Here we look at 20 crystals of space group I-42m. For each one, the maximum zone-centre phonon frequency without LO shift, formation energy and volume per atom were computed with SevenNet-l3i5, using SevenNet 0.13.0, and the results are collected in the table.

\begin{tabular}{lrrr}
\hline
crystal & max. phonon at Γ, no LO shift (cm⁻¹) & formation energy (eV/atom) & volume per atom (Å³) \\
\hline
BaSrPb2S6 & 508 & -0.9316 & 29.411 \\
HfSn3Se8 & 213 & -0.4141 & 26.199 \\
HfSn3S8 & 360 & -0.4718 & 22.240 \\
HfCu2HgS4 & 365 & -0.6065 & 21.749 \\
Zr3HfS8 & 360 & -1.3311 & 21.182 \\
La2ZrPbO6 & 637 & -2.5480 & 17.197 \\
KNa2AsO4 & 755 & -1.7257 & 15.840 \\
CsYSn2O6 & 626 & -1.8832 & 14.055 \\
NaLaHf2O6 & 801 & -3.2700 & 13.501 \\
NaLaSn2O6 & 719 & -2.0856 & 13.328 \\
BaRu2PbO6 & 531 & -1.3135 & 13.093 \\
BaSrRu2O6 & 547 & -1.7231 & 13.052 \\
SrSc2ZrO6 & 729 & -3.1780 & 12.783 \\
SrRu2PbO6 & 549 & -1.3438 & 12.641 \\
KScNb2O6 & 610 & -2.4767 & 12.531 \\
NaScSn2O6 & 752 & -1.9461 & 12.424 \\
CaRu2PbO6 & 564 & -1.3341 & 12.301 \\
LaLuGa2O6 & 704 & -2.6240 & 11.498 \\
NaScTi2O6 & 805 & -2.8904 & 10.898 \\
CaTiAl2O6 & 850 & -2.8352 & 9.743 \\
\hline
\end{tabular}

Sort the rows by formation energy and the maximum zone-centre phonon frequency without LO shift mostly drops as you go, so a higher formation energy usually means a lower maximum zone-centre phonon frequency without LO shift. The trend breaks for KNa2AsO4 and La2ZrPbO6: KNa2AsO4 has a higher formation energy (-1.7257 eV/atom, against -2.5480 eV/atom for La2ZrPbO6), but the maximum zone-centre phonon frequency without LO shift of KNa2AsO4 is higher, at 755 cm⁻¹ against 637 cm⁻¹.

In CaRu2PbO6 564 cm⁻¹, SrRu2PbO6 549 cm⁻¹, BaRu2PbO6 531 cm⁻¹, a single element is replaced by the next one down its group each time, and the maximum zone-centre phonon frequency without LO shift goes down with each replacement. The highest maximum zone-centre phonon frequency without LO shift belongs to CaTiAl2O6 (850 cm⁻¹), the lowest to HfSn3Se8 (213 cm⁻¹). Splitting the table helps here. Crystals that contain oxygen, 15 in all, average 679 cm⁻¹ in maximum zone-centre phonon frequency without LO shift, and the rest average 361 cm⁻¹.

It is worth remembering that not all of these crystals may be possible to make. Calculations like these cannot tell us that, and some exist only on paper.